Calculated elastic constant C12, elastic constant C13 and shear modulus of crystals of space group R-3m

The table below lists the elastic constant C12, elastic constant C13 and shear modulus of 14 crystals of space group R-3m, all calculated with PET-OMat-S in UPET.

```
crystal,C12 (GPa),C13 (GPa),shear modulus (GPa)
SrLi2Ga,24,6,9
Li4InAgPb2,24,15,15
NbSnH4,93,36,18
Li4BrCl3,18,13,19
SnPbSe2,25,38,23
Al2NiCu5,107,70,33
CaPd4O8,81,46,34
FeCu,117,56,42
Co3Pd2Si10,98,111,44
CoNi4Si10,116,107,45
AlNi2Cu2,105,99,57
AlFe6Si,109,73,75
SrHfN2,80,64,110
SiGe5N8,104,49,178
```

Among these crystals, the highest elastic constant C13 belongs to Co3Pd2Si10 (111 GPa) and the lowest elastic constant C13 to SrLi2Ga (6 GPa). In most cases, a crystal with a higher elastic constant C13 also has a higher elastic constant C12. Against this trend, Co3Pd2Si10 has a higher elastic constant C13 than FeCu (111 GPa and 56 GPa), but an elastic constant C12 that is lower, 98 GPa as opposed to 117 GPa. Taken on their own, the 3 crystals that contain lithium give a mean elastic constant C13 of 11 GPa, against 68 GPa for the rest.